Here are 10 crystals of space group Cmmm, each with its formation energy and mean nearest-neighbour distance as calculated using PBE in Quantum ESPRESSO.

```json
[
  {"crystal": "SnSiO4", "formation energy (eV/atom)": -1.973, "mean nearest-neighbour distance (Å)": 1.854},
  {"crystal": "TiMnO4", "formation energy (eV/atom)": -2.340, "mean nearest-neighbour distance (Å)": 1.917},
  {"crystal": "V8N5", "formation energy (eV/atom)": -0.936, "mean nearest-neighbour distance (Å)": 2.004},
  {"crystal": "KLaCrO4", "formation energy (eV/atom)": -2.366, "mean nearest-neighbour distance (Å)": 2.099},
  {"crystal": "TiTa5C6", "formation energy (eV/atom)": -0.730, "mean nearest-neighbour distance (Å)": 2.208},
  {"crystal": "HfVSi2", "formation energy (eV/atom)": -0.304, "mean nearest-neighbour distance (Å)": 2.550},
  {"crystal": "CaZn2Cu3", "formation energy (eV/atom)": -0.199, "mean nearest-neighbour distance (Å)": 2.618},
  {"crystal": "TaWSi4", "formation energy (eV/atom)": -0.369, "mean nearest-neighbour distance (Å)": 2.661},
  {"crystal": "NbW", "formation energy (eV/atom)": -0.049, "mean nearest-neighbour distance (Å)": 2.800},
  {"crystal": "Hf2Ag", "formation energy (eV/atom)": 0.104, "mean nearest-neighbour distance (Å)": 3.023}
]
```

A larger mean nearest-neighbour distance tends to go with a higher formation energy in this table. The comparison of KLaCrO4 with SnSiO4 goes against the trend. With 2.099 Å to 1.854 Å, KLaCrO4 has the larger mean nearest-neighbour distance, but with -2.366 eV/atom to -1.973 eV/atom, its formation energy is the lower of the two. For mean nearest-neighbour distance, Hf2Ag sits at the upper end of the table with 3.023 Å and SnSiO4 at the lower end with 1.854 Å.